For 14 crystals of space group Im-3m that contain sulfur, the table lists volume per atom and density. These are calculated values, obtained with PBE in VASP 6.6.1. The mean atomic masses come straight from the chemical formulae rather than from the calculations.

```
crystal  volume per atom (Å³)  mean atomic mass (u)  density (g/cm³)
Ho4S                    28.38                   138             8.10
Tb4S                    28.86                   134             7.68
Nd4S                    31.45                   122             6.43
Ge3S                    19.34                    62             5.37
As4S                    21.61                    66             5.10
ZnS3                    16.61                    40             4.04
Be3AgS4                 14.35                    33             3.81
GeS3                    18.69                    42             3.75
CdS4                    22.39                    48             3.57
Mg4CdS3                 19.10                    38             3.32
BeS4                    16.67                    27             2.73
LiS3                    15.97                    26             2.68
Si3S2                   35.36                    30             1.39
Na6S                    43.35                    24             0.93
```

- On the whole, crystals with a higher mean atomic mass also have a higher density, though not without exceptions.
- There are exceptions, such as CdS4 compared with ZnS3. The mean atomic mass is higher for CdS4, at 48 u rather than 40 u, and yet the density is lower, at 3.57 g/cm³ rather than 4.04 g/cm³.
- CdS4 is the less dense of the two even though its atoms are heavier. The reason is that they take up more room, 22.39 Å³ per atom against 16.61 Å³ for ZnS3.
- Ho4S has the highest density in the table, at 8.10 g/cm³, and Na6S the lowest, at 0.93 g/cm³.

Bear in mind that PBE tends to overestimate volumes slightly, so the densities it gives are a touch low.